**Table of formation energy, mean nearest-neighbour distance and density of states near the Fermi level for crystals of space group P-6m2 that contain arsenic**

The table below gives the formation energy, mean nearest-neighbour distance and density of states near the Fermi level of 9 crystals of space group P-6m2 that contain arsenic, as calculated with PBEsol in VASP 6.6.1.

```
crystal    formation energy (eV/atom)  mean nearest-neighbour distance (Å)  DOS within 0.2 eV of the Fermi level (states/eV per atom)
Y2AlAs3                         -0.93                                2.799                                                       0.20
Lu2AlAs3                        -0.90                                2.759                                                       0.18
Sc2AlAs3                        -0.88                                2.694                                                       0.20
La2AlAs3                        -0.86                                2.903                                                       0.51
ScAl2As3                        -0.58                                2.626                                                       0.24
Sc2TlAs2P                       -0.41                                2.584                                                       0.32
TaMo3As4                        -0.36                                2.549                                                       0.39
Ca3TaAs2C                       -0.34                                2.620                                                       0.57
Be4CuAs3                         0.37                                2.398                                                       0.33
```

In general, a larger mean nearest-neighbour distance is accompanied by a lower formation energy, though the relation is not strict. An exception is found in La2AlAs3 and Lu2AlAs3. The mean nearest-neighbour distance of La2AlAs3 is larger (2.903 Å against 2.759 Å), but its formation energy, at -0.86 eV/atom, is higher than that of Lu2AlAs3, at -0.90 eV/atom. Down one group of the periodic table, with all other elements unchanged, the mean nearest-neighbour distance rises steadily: Sc2AlAs3 2.694 Å, Y2AlAs3 2.799 Å, La2AlAs3 2.903 Å.